This table contains density and mean nearest-neighbour distance of 13 crystals of space group P-6m2. The values come from r2SCAN calculations run in VASP 6.6.1.

```
crystal      density (g/cm³)  mean nearest-neighbour distance (Å)
Ti4AlGaC2              4.709                                 2.29
Ag3Pd3Sn2             10.579                                 2.86
Al5W2N7                7.695                                 2.09
Ca2PBr                 2.498                                 2.88
RhRu7                 12.394                                 2.64
MgZnGeSb2              5.100                                 2.66
ZrIn2S2N2              5.485                                 2.41
TaNb2VN4               9.528                                 2.18
Sr4Al3GaGe4            4.328                                 2.79
InNi2Ag3               9.746                                 2.69
CuAg2Sn                9.136                                 2.78
Cr6GeSn                7.995                                 2.45
BaTaSe2                7.283                                 2.77
```

The density ranges from 2.498 g/cm³ for Ca2PBr to 12.394 g/cm³ for RhRu7. No clear relation between density and mean nearest-neighbour distance is seen in this table. The 3 crystals that contain silver have a mean density of 9.820 g/cm³. For the others the mean is 6.702 g/cm³.